## Calculated volume per atom and density for crystals that contain nickel

Let us work through a set of 10 crystals that contain nickel. Their volume per atom and density were calculated with UPET at the PET-OMat-S level and are listed below. Note the difference in kind here: the mean atomic mass comes from the formula alone, not from the calculations.

| crystal | volume per atom (Å³) | density (g/cm³) | mean atomic mass (u) |
|---|---|---|---|
| ZnAl4Ni (I422) | 15.03 | 4.271 | 38.67 |
| Ni4RuSi10 (Immm) | 13.66 | 4.996 | 41.11 |
| CoNi2Ru2Si10 (R3m) | 14.00 | 5.213 | 43.95 |
| Ti2Ni (I4/mcm) | 14.78 | 5.785 | 51.48 |
| Al7In2Ni6 (R3) | 14.71 | 5.799 | 51.38 |
| V6CoNi (Pm-3) | 12.62 | 6.962 | 52.91 |
| La3Ni2B2N3 (I4/mmm) | 14.18 | 7.002 | 59.78 |
| Fe5Ni (Cmmm) | 11.53 | 8.108 | 56.32 |
| FeNi (P3m1) | 11.23 | 8.468 | 57.27 |
| Co2NiCuSn2 (Immm) | 14.64 | 9.025 | 79.59 |

Reading down the density column, Co2NiCuSn2 has the highest value at 9.025 g/cm³, and ZnAl4Ni has the lowest at 4.271 g/cm³. As a rule, mean atomic mass and density move together in this table. A higher mean atomic mass tends to come with a higher density, though not in every case. Compare Ti2Ni and Al7In2Ni6. Ti2Ni has the higher mean atomic mass, 51.48 u against 51.38 u. But its density, 5.785 g/cm³, is lower than the 5.799 g/cm³ of Al7In2Ni6.